### Data for sheets that contain sulfur: calculated effective electron mass, layer spacing and electron affinity

This table collects calculated effective electron mass, layer spacing and electron affinity for 8 sheets that contain sulfur. The method throughout is LDA, and the program is SIESTA 5.4.2.

| crystal | form | electron mass (mₑ) | layer spacing (Å) | electron affinity (eV) |
|---|---|---|---|---|
| PtSnSe2S2 | 2 layers | 1.282 | 5.33 | 4.98 |
| ZrSn2S6 | 2 layers | 0.812 | 5.62 | 6.01 |
| TiSn2S6 | 2 layers | 0.592 | 5.55 | 6.08 |
| Cu2WS4 | 3 layers | 0.583 | 4.80 | 4.35 |
| ZrS2 | 2 layers | 0.445 | 5.61 | 5.53 |
| SiS2 | 2 layers | 0.258 | 5.69 | 5.08 |
| Ga2SeS | 2 layers | 0.159 | 7.72 | 3.88 |
| In4Te2SeS | 2 layers | 0.157 | 8.44 | 4.55 |

Broadly, the effective electron mass moves against the layer spacing: a larger layer spacing mostly goes with a smaller effective electron mass. Compare ZrSn2S6 with Cu2WS4: the layer spacing of ZrSn2S6 is larger (5.62 Å against 4.80 Å), while its effective electron mass is larger (0.812 mₑ against 0.583 mₑ). This runs against the tendency.